**Calculated mean nearest-neighbour distance, band gap and formation energy for crystals of space group Cm that contain phosphorus**

We ran LDA calculations in SIESTA 5.4.2 on 15 crystals of space group Cm that contain phosphorus, and the table shows the resulting mean nearest-neighbour distance, band gap and formation energy. The mean atomic mass is not a result of the calculations but follows directly from the chemical formula.

```
crystal,mean atomic mass (u),mean nearest-neighbour distance (Å),band gap (eV),formation energy (eV/atom)
Ga4SbAsP2,67.2,2.39,0.265,-0.2761
Ga2In4Sb3P3,88.1,2.52,0.000,-0.1300
BSb2AsP2,65.2,2.24,0.000,0.2139
AlGaIn4P6,61.8,2.45,1.060,-0.2882
Al2Ga2InP5,46.3,2.37,1.397,-0.4304
AlBP2,24.9,2.05,0.000,-0.0707
AlGa4Sb2AsP2,68.6,2.41,0.502,-0.2698
AlIn5As2P4,72.9,2.47,0.752,-0.2624
B4PN3,14.5,1.62,1.077,-1.0190
Al2PN,24.7,2.01,0.514,-1.0450
Al5As3P2,42.2,2.39,1.341,-0.5339
In4As2PN,81.8,2.38,0.000,-0.1139
Ga4In2As5P,76.2,2.45,0.148,-0.2882
Ga6Sb2As3P,76.5,2.56,0.000,-0.0155
AlGa3P4,45.0,2.35,1.349,-0.4395
```

The mean nearest-neighbour distance ranges from 1.62 Å for B4PN3 up to 2.56 Å for Ga6Sb2As3P. There is a general tendency for the mean atomic mass to be higher in crystals whose mean nearest-neighbour distance is larger, with some exceptions. The tendency does not hold for AlGaIn4P6 and In4As2PN. Although the mean nearest-neighbour distance of AlGaIn4P6 is larger (2.45 Å against 2.38 Å), its mean atomic mass is lower than that of In4As2PN (61.8 u against 81.8 u). A similar mean nearest-neighbour distance does not guarantee a similar mean atomic mass, as Al5As3P2 and In4As2PN show. Their mean nearest-neighbour distance values are 2.39 Å and 2.38 Å, but their mean atomic mass values are 42.2 u and 81.8 u.

These results say nothing about whether every crystal listed here can be synthesised, and some are known only from calculations.